This entry collects band gaps for 10 crystals of space group P-4m2 that contain sulfur. The values come from HSE06@PBE calculations carried out in GPAW 26.7.0. Structural relaxation was carried out separately, with PBE, before these values were calculated. The mean atomic mass column is derived from the formula, not from the calculations.

| crystal | mean atomic mass (u) | band gap (eV) |
|---|---|---|
| Cd4Te3S | 108.06 | 1.20 |
| Mg2TeS | 52.07 | 2.41 |
| Mg4Te3S | 64.01 | 2.85 |
| Zr3HfS8 | 59.05 | 1.94 |
| Cd2SeS | 83.96 | 1.50 |
| Be2SeS | 32.26 | 3.41 |
| Mg2SeS | 39.91 | 3.67 |
| Zn2TeS | 72.60 | 1.74 |
| MgZnS2 | 38.45 | 3.61 |
| ZrHfS4 | 66.33 | 1.83 |

As a rule, though not always, a larger band gap comes with a lower mean atomic mass. Mg2SeS does not follow this pattern: its band gap is larger than that of Be2SeS (3.67 eV against 3.41 eV), yet its mean atomic mass is higher (39.91 u against 32.26 u).